Calculated work function, surface energy and mean nearest-neighbour distance for films that contain silicon

Using the unnamed code with PBEsol, the work function, surface energy and mean nearest-neighbour distance were calculated for 9 films that contain silicon. The table below shows what came out.

```
crystal          crystal structure    film  work function (eV)  surface energy (J/m²)  mean nearest-neighbour distance (Å)
NiSi(001)                     Pmmn  18.7 Å                 4.6                   2.10                               2.3293
MoSi2(110)                  I4/mmm  13.5 Å                 4.2                   2.44                               2.5498
HfPtSi2(010)                Pmn2_1   5.7 Å                 4.5                   1.74                               2.4798
TaSi2(11-20)                P6_222   6.4 Å                 4.3                   2.38                               2.5316
NiPdSiGe(010)               P2_1/m   5.1 Å                 4.6                   1.54                               2.2862
TiNbSi4(110)                  F222   6.2 Å                 4.2                   2.69                               2.4392
CoNiSi2(001)                  P2_1   8.8 Å                 4.8                   1.54                               2.2887
TiReSi(10-10)                P-62m  19.5 Å                 4.6                   3.04                               2.4842
CaZrCo4Si4(010)               C2/m   3.8 Å                 4.3                   2.26                               2.3134
```

Among these crystals, the mean nearest-neighbour distance is largest for MoSi2(110), where it reaches 2.5498 Å. It is smallest for NiPdSiGe(010), at 2.2862 Å. In this table, a larger mean nearest-neighbour distance mostly comes with a higher surface energy. We should read this as a tendency, since not every pair of crystals follows it. MoSi2(110) does not follow this pattern. Its mean nearest-neighbour distance of 2.5498 Å is larger than the 2.4842 Å of TiReSi(10-10), yet its surface energy, 2.44 J/m², is lower than that of TiReSi(10-10) (3.04 J/m²). For HfPtSi2(010) the mean nearest-neighbour distance is 2.4798 Å, and for TiReSi(10-10) it is 2.4842 Å, which is very close. The surface energy of the two is not close at all: 1.74 J/m² compared with 3.04 J/m².